Substitution energy and maximum atomic spin moment across silver-doped crystals

Using Quantum ESPRESSO at the PBEsol level, we have calculated the substitution energy and maximum atomic spin moment of 10 silver-doped crystals, and the table below sets them side by side.

| crystal | crystal structure | defect | substitution energy (eV) | max. spin moment of an atom (μB) |
|---|---|---|---|---|
| MnCuO2 | P-1 | Ag-doped, cell of 32 atoms | 0.48 | 3.025 |
| FeRh | CsCl type | Ag-doped, cell of 32 atoms | 1.09 | 3.181 |
| Be3CdO4 | Pm | Ag-doped, cell of 32 atoms | 2.14 | 0.310 |
| ZnCdO2 | P3m1 | Ag-doped, cell of 32 atoms | 2.70 | 0.298 |
| ZrTi2Pb3O9 | Pmm2 | Ag-doped, cell of 30 atoms | 3.52 | 0.357 |
| MgZnO2 | P3m1 | Ag-doped, +3% biaxial strain in the (0001) plane, cell of 36 atoms | 3.75 | 0.353 |
| MgZnSi2O6 | R3 | Ag-doped, cell of 40 atoms | 4.10 | 0.408 |
| MgScGaO4 | R3m | Ag-doped, cell of 28 atoms | 6.52 | 0.383 |
| CaIn2O4 | spinel | Ag-doped, cell of 28 atoms | 6.95 | 0.328 |
| TiSiO4 | P321 | Ag-doped, cell of 36 atoms | 12.39 | 0.746 |

Within this set of crystals, the substitution energy and the maximum atomic spin moment vary without any clear connection between them. The substitution energy ranges from 0.48 eV for Ag-doped MnCuO2 up to 12.39 eV for Ag-doped TiSiO4.

We treat the defects as neutral, with energies that refer to exchanging atoms with the pure elements.